The table below gives the change in volume per atom and distance to the site's neighbours of 7 silver-doped crystals, all calculated with PET-OMat-S in UPET.

```
crystal,crystal structure,defect,change in volume (%),mean distance to neighbours (Å)
Ba6Ni5O15,R32,"Ag-doped, cell of 26 atoms",3.038,2.043
BaCu3O4,Cmmm,"Ag-doped, cell of 32 atoms",1.460,2.120
Mg2Zn3CdO6,P3m1,"Ag-doped, cell of 36 atoms",1.707,2.289
CuInS2,I-42d,"Ag-doped, cell of 32 atoms",1.828,2.530
Ir,fcc,"Ag-doped, cell of 27 atoms",0.634,2.782
ThGaIr,P-62m,"Ag-doped, cell of 27 atoms",0.905,3.019
Mg4GaBi,R-3m,"Ag-doped, cell of 24 atoms",-0.856,3.073
```

Ag-doped Mg4GaBi has the largest distance to the site's neighbours in the table, at 3.073 Å, and Ag-doped Ba6Ni5O15 the smallest, at 2.043 Å. The table suggests that the change in volume per atom tends to be smaller in crystals whose distance to the site's neighbours is larger, at least as a rule.

There are exceptions, such as Ag-doped CuInS2 compared with Ag-doped BaCu3O4. The distance to the site's neighbours is larger for Ag-doped CuInS2, at 2.530 Å rather than 2.120 Å, and yet the change in volume per atom is larger, at 1.828 % rather than 1.460 %. The mean distance to the site's neighbours is 2.151 Å for the 3 crystals that contain oxygen and 2.851 Å for all the others.